Computed formation energy, density and volume per atom for crystals of space group P4mm

Listed below are the formation energy, density and volume per atom of 7 crystals of space group P4mm, as calculated with PBEsol using VASP.

| crystal | formation energy (eV/atom) | density (g/cm³) | volume per atom (Å³) |
|---|---|---|---|
| Co2AgPd2Si5 | -0.27 | 7.4 | 12.999 |
| Mg2ZrTiO6 | -2.86 | 3.6 | 13.126 |
| Mn3Fe3Sn2 | 0.10 | 8.9 | 13.308 |
| CuPb2H4Cl2O4 | -1.08 | 5.5 | 14.252 |
| Nb2CuRu | -0.02 | 9.6 | 15.100 |
| Ba3ZrTi2Se9 | -1.50 | 5.6 | 26.048 |
| BaMg2AsP | -0.86 | 3.4 | 28.338 |

The density ranges from 3.4 g/cm³ for BaMg2AsP to 9.6 g/cm³ for Nb2CuRu. The densities and formation energies in the table are broadly correlated: crystals with a higher density mostly show a higher formation energy. One deviation from the trend is found when Ba3ZrTi2Se9 is compared with BaMg2AsP: with a higher density (5.6 g/cm³ against 3.4 g/cm³), Ba3ZrTi2Se9 nevertheless has a formation energy that is lower (-1.50 eV/atom against -0.86 eV/atom). Whether every one of these crystals can be synthesised cannot be determined from such calculations, and some are known only as hypothetical structures.